### Table of band gap, formation energy and density of states near the Fermi level for crystals that contain oxygen

The following values of band gap, formation energy and density of states near the Fermi level were obtained from LDA calculations in Quantum ESPRESSO for 16 crystals that contain oxygen.

| crystal | band gap (eV) | formation energy (eV/atom) | DOS within 0.2 eV of the Fermi level (states/eV per atom) |
|---|---|---|---|
| SrCaRu2O6 (I-42m) | 0.0 | -2.1720 | 0.838 |
| NbRuO4 (Cmmm) | 0.0 | -2.1813 | 0.668 |
| NbWO4 (Cmmm) | 0.0 | -2.5658 | 0.463 |
| CdNiO2 (P3m1) | 0.0 | -0.8214 | 0.610 |
| La2MnRuO6 (Fm-3m) | 0.0 | -2.6513 | 0.299 |
| Au4WO4 (I4/mmm) | 0.0 | -0.5121 | 0.436 |
| SrPt2O6 (P-31m) | 0.0 | -1.3507 | 1.070 |
| Sr2FeCoO6 (Fm-3m) | 0.0 | -2.2718 | 0.405 |
| GaSiGeO6 (P2) | 0.0 | -2.0169 | 0.874 |
| TiNbO4 (P-4m2) | 0.0 | -3.0710 | 0.787 |
| CdCuSn2O4 (Pm) | 0.0 | -1.1520 | 0.148 |
| ZrNbO4 (P-4m2) | 0.0 | -3.2871 | 0.637 |
| La2ScTiO6 (P4/mmm) | 0.0 | -3.6592 | 0.372 |
| Sr2TiNbO6 (P4/mmm) | 0.0 | -3.4278 | 0.182 |
| FeCoPb2O6 (Fm-3m) | 0.0 | -1.3350 | 0.581 |
| MnGeO4 (Cmmm) | 0.0 | -1.9886 | 0.079 |

Within this table, the formation energy and the density of states near the Fermi level appear to be unrelated. For the 3 crystals that contain titanium, the formation energy averages -3.3860 eV/atom. The other crystals average -1.8697 eV/atom.